## Calculated distance to the site's neighbours, change in volume per atom and substitution energy of point defects in crystals that contain aluminium

Listed below are the distance to the site's neighbours, change in volume per atom and substitution energy of 8 point defects in crystals that contain aluminium. All values were calculated with PET-OMat-S in UPET.

| crystal | crystal structure | defect | mean distance to neighbours (Å) | change in volume (%) | substitution energy (eV) |
|---|---|---|---|---|---|
| Al4C3 | R-3m | Mg-doped, cell of 28 atoms | 2.1310 | 1.5 | 2.432 |
| AlInCu2O4 | R-3m | Hg-doped, cell of 32 atoms | 2.2916 | 1.1 | 3.913 |
| MnAlFe2 | Heusler | Mo-doped, cell of 32 atoms | 2.5367 | 2.2 | 0.870 |
| Al4NiCu | P3m1 | Hg-doped, cell of 24 atoms | 2.7093 | 2.2 | 1.249 |
| AlPt3 | I4/mcm | Ni-doped, cell of 32 atoms | 2.7291 | −0.9 | 0.355 |
| NbAl10Mo | R-3 | Si-doped, cell of 48 atoms | 2.8020 | −0.4 | 0.381 |
| Al2NiAgRu | I4mm | Pt-doped, cell of 25 atoms | 2.8488 | −0.6 | −1.096 |
| ZnAl2 | P-3m1 | In-doped, cell of 24 atoms | 2.9326 | 3.2 | 0.773 |

The substitution energy is highest for Hg-doped AlInCu2O4 (3.913 eV) and lowest for Pt-doped Al2NiAgRu (−1.096 eV). As a tendency, a lower substitution energy is found together with a larger distance to the site's neighbours. In-doped ZnAl2 runs against this tendency: its distance to the site's neighbours is larger than that of Ni-doped AlPt3 (2.9326 Å vs. 2.7291 Å), but its substitution energy is higher (0.773 eV vs. 0.355 eV). Only neutral defects are treated, and atoms are exchanged with the pure elements.